Below are the maximum zone-centre phonon frequency without LO shift and density for 9 crystals that contain sulfur. All values come from rVV10 calculations that I ran in VASP.

| crystal | structure | max. phonon at Γ, no LO shift (cm⁻¹) | density (g/cm³) |
|---|---|---|---|
| PdSeS | Pca2_1 | 343 | 5.638 |
| WMoTe3S | P3m1 | 359 | 7.867 |
| MgS | zinc blende | 327 | 2.040 |
| ZnS | zinc blende | 260 | 3.979 |
| GeS | Pnma | 308 | 3.924 |
| CdS | zinc blende | 221 | 4.563 |
| FeS | P4/nmm | 394 | 4.451 |
| HgS | zinc blende | 156 | 7.050 |
| WTeS | P3m1 | 336 | 8.488 |

No crystal in the table exceeds FeS in maximum zone-centre phonon frequency without LO shift (394 cm⁻¹), and none falls below HgS (156 cm⁻¹). Density and maximum zone-centre phonon frequency without LO shift do not appear to be related in any obvious way here. The maximum zone-centre phonon frequency without LO shift goes down step by step in ZnS 260 cm⁻¹, CdS 221 cm⁻¹, HgS 156 cm⁻¹, as one element is exchanged for the element below it in the same group.